**Effective hole mass, Poisson's ratio and Debye temperature of crystals that contain sulfur**

Unnamed-code calculations at the PBEsol level were carried out for 13 crystals that contain sulfur, and the resulting effective hole mass, Poisson's ratio and Debye temperature are tabulated below.

```json
[
  {"crystal": "ZrHfSi2S8 (I-4m2)", "hole mass (mₑ)": 0.964, "Poisson's ratio": 0.294, "elastic Debye temperature (K)": 406},
  {"crystal": "ZrS2 (Pca2_1)", "hole mass (mₑ)": 0.364, "Poisson's ratio": 0.304, "elastic Debye temperature (K)": 381},
  {"crystal": "Th4SeS3O4 (I4mm)", "hole mass (mₑ)": 0.386, "Poisson's ratio": 0.294, "elastic Debye temperature (K)": 348},
  {"crystal": "Zn6TeSe3S2 (P2)", "hole mass (mₑ)": 0.356, "Poisson's ratio": 0.293, "elastic Debye temperature (K)": 303},
  {"crystal": "AlGaP2S8 (C2)", "hole mass (mₑ)": 0.692, "Poisson's ratio": 0.206, "elastic Debye temperature (K)": 298},
  {"crystal": "LiMg2InS4 (I-42m)", "hole mass (mₑ)": 0.631, "Poisson's ratio": 0.340, "elastic Debye temperature (K)": 294},
  {"crystal": "LiGaSeS (I2_12_12_1)", "hole mass (mₑ)": 0.511, "Poisson's ratio": 0.300, "elastic Debye temperature (K)": 277},
  {"crystal": "ZnCdSeS (Pmm2)", "hole mass (mₑ)": 0.237, "Poisson's ratio": 0.342, "elastic Debye temperature (K)": 244},
  {"crystal": "Cs3La2LuS6 (C2/m)", "hole mass (mₑ)": 0.683, "Poisson's ratio": 0.266, "elastic Debye temperature (K)": 235},
  {"crystal": "MgAg2SnS4 (I-42m)", "hole mass (mₑ)": 0.269, "Poisson's ratio": 0.386, "elastic Debye temperature (K)": 219},
  {"crystal": "Mg2CdHg3S6 (Cm)", "hole mass (mₑ)": 0.216, "Poisson's ratio": 0.373, "elastic Debye temperature (K)": 202},
  {"crystal": "Zn2Cd4Te5S (P1)", "hole mass (mₑ)": 0.161, "Poisson's ratio": 0.334, "elastic Debye temperature (K)": 187},
  {"crystal": "HfSnS4 (I-4)", "hole mass (mₑ)": 0.996, "Poisson's ratio": 0.246, "elastic Debye temperature (K)": 137}
]
```

- Among the crystals listed, MgAg2SnS4 has the highest Poisson's ratio, at 0.386, and AlGaP2S8 the lowest, at 0.206.
- Where the Poisson's ratio is higher, the effective hole mass is, as a rule, smaller.
- This tendency is not followed by LiMg2InS4 and Zn6TeSe3S2. Although LiMg2InS4 has the higher Poisson's ratio (0.340 against 0.293), its effective hole mass is larger (0.631 mₑ against 0.356 mₑ).
- MgAg2SnS4 and Zn2Cd4Te5S also depart from the tendency. Although a higher Poisson's ratio is found for MgAg2SnS4 (0.386 against 0.334), its effective hole mass is larger, with 0.269 mₑ against 0.161 mₑ for Zn2Cd4Te5S.